Below are 10 hydrogen interstitials. Their defect formation energy and maximum shift of a host atom were calculated using PET-MAD-S 1.6+D3(BJ) as implemented in UPET.

| crystal | crystal structure | defect | defect formation energy (eV) | max. shift of a host atom (Å) |
|---|---|---|---|---|
| CdHg3Te4 | R3m | H interstitial, cell of 33 atoms | 0.83 | 0.656 |
| SiGe4 | C2/m | H interstitial, cell of 31 atoms | 1.35 | 0.423 |
| HfSnSe4 | P-3m1 | H interstitial, cell of 25 atoms | 0.57 | 0.386 |
| SrAgAs | P6_3/mmc | H interstitial, cell of 25 atoms | 0.86 | 0.359 |
| HfO2 | P2_1/c | H interstitial, cell of 25 atoms | 1.31 | 0.248 |
| SnSe2 | CdI2 type | H interstitial, cell of 28 atoms | 0.51 | 0.228 |
| Hf3N4 | Fd-3m | H interstitial, cell of 29 atoms | 1.28 | 0.196 |
| ScGa3C3 | P6_3/mmc | H interstitial, cell of 57 atoms | 0.44 | 0.142 |
| Sn2SeS3 | P3m1 | H interstitial, cell of 25 atoms | 0.36 | 0.133 |
| TaNbP2 | Cm | H interstitial, cell of 25 atoms | 0.08 | 0.036 |

On the whole, the defect formation energy is higher where the maximum shift of a host atom is larger. Compare the H interstitial in CdHg3Te4 and the H interstitial in HfO2: 0.656 Å against 0.248 Å for the maximum shift of a host atom, but 0.83 eV against 1.31 eV for the defect formation energy, so the defect formation energy of the H interstitial in CdHg3Te4 is lower despite its larger maximum shift of a host atom. The H interstitial in HfSnSe4 and the H interstitial in Hf3N4 go against the tendency too. Although the maximum shift of a host atom of the H interstitial in HfSnSe4 (0.386 Å) is larger than that of the H interstitial in Hf3N4 (0.196 Å), the defect formation energy of the H interstitial in HfSnSe4 (0.57 eV) is lower than that of the H interstitial in Hf3N4 (1.28 eV). At the top end, the H interstitial in CdHg3Te4 reaches a maximum shift of a host atom of 0.656 Å, and at the bottom end the H interstitial in TaNbP2 has 0.036 Å.

Only neutral defects are considered, and atoms are exchanged with the pure elements.